## Crystals that contain gallium: density of states near the Fermi level and Fermi velocity

Listed are 7 crystals that contain gallium with their density of states near the Fermi level and Fermi velocity, as calculated with rSCAN in GPAW. The calculations use structures relaxed earlier with PBE. Mean atomic mass is fixed by the formula and needs no calculation.

```
crystal	DOS within 0.2 eV of the Fermi level (states/eV per atom)	mean atomic mass (u)	mean Fermi velocity (×10⁵ m/s)
GaInAsN (Pmm2)	0.220	68.4	4.9
GaSe (NiAs type)	0.285	74.3	8.4
GaBSbP (Pmm2)	0.361	58.3	7.2
AlGa (R-3m)	0.391	48.4	14.7
Ga2SbP (R-3m)	0.417	73.0	9.4
GaSb (WC type)	0.458	95.7	11.7
GaNi3 (Cu3Au type)	0.596	61.5	3.0
```

Fermi velocity and density of states near the Fermi level are not clearly related in these crystals. The density of states near the Fermi level ranges from 0.220 states/eV per atom for GaInAsN to 0.596 states/eV per atom for GaNi3.